Data set of change in volume per atom and density of states near the Fermi level for point defects in crystals that contain cobalt

Here you will find calculated values of the change in volume per atom and density of states near the Fermi level for 8 point defects in crystals that contain cobalt. The calculations were done with r2SCAN+SOC in the unnamed plane-wave code.

```
crystal	crystal structure	defect	change in volume (%)	DOS within 0.4 eV of the Fermi level (states/eV per atom)
AlCo2Si2	P-3m1	Cu-doped, cell of 30 atoms	1.0	0.26
CoSi2	fluorite	Bi-doped, cell of 24 atoms	4.8	0.30
AlCo	CsCl type	Cd-doped, cell of 32 atoms	1.9	0.40
Hf4Co7Ge6	Im-3m	14.3% Ni	0.9	0.55
VCo2WSi2	Pmc2_1	25% Ni	0.4	0.66
Ti4Co7Ge6	Im-3m	8.33% Sb	1.7	0.78
TaCo3	Cu3Au type	12.5% W	-0.5	0.79
Zr6In2Co	P-62m	Hf-doped, cell of 27 atoms	-0.2	1.06
```

Bi-doped CoSi2 has the largest change in volume per atom in this set, 4.8 %, while TaCo3 with 12.5% W has the smallest, −0.5 %. As a general tendency, the change in volume per atom is smaller where the density of states near the Fermi level is higher. Cd-doped AlCo and Cu-doped AlCo2Si2 go against this tendency. The density of states near the Fermi level of Cd-doped AlCo (0.40 states/eV per atom) is higher than that of Cu-doped AlCo2Si2 (0.26 states/eV per atom), yet its change in volume per atom (1.9 %) is larger than the change in volume per atom of Cu-doped AlCo2Si2 (1.0 %). Another case is Ti4Co7Ge6 with 8.33% Sb, whose density of states near the Fermi level of 0.78 states/eV per atom is higher than the 0.55 states/eV per atom of Hf4Co7Ge6 with 14.3% Ni, while its change in volume per atom, 1.7 %, is larger than the 0.9 % of Hf4Co7Ge6 with 14.3% Ni. Ti4Co7Ge6 with 8.33% Sb and TaCo3 with 12.5% W have nearly the same density of states near the Fermi level (0.78 states/eV per atom and 0.79 states/eV per atom), but clearly different values of the change in volume per atom: 1.7 % and −0.5 %.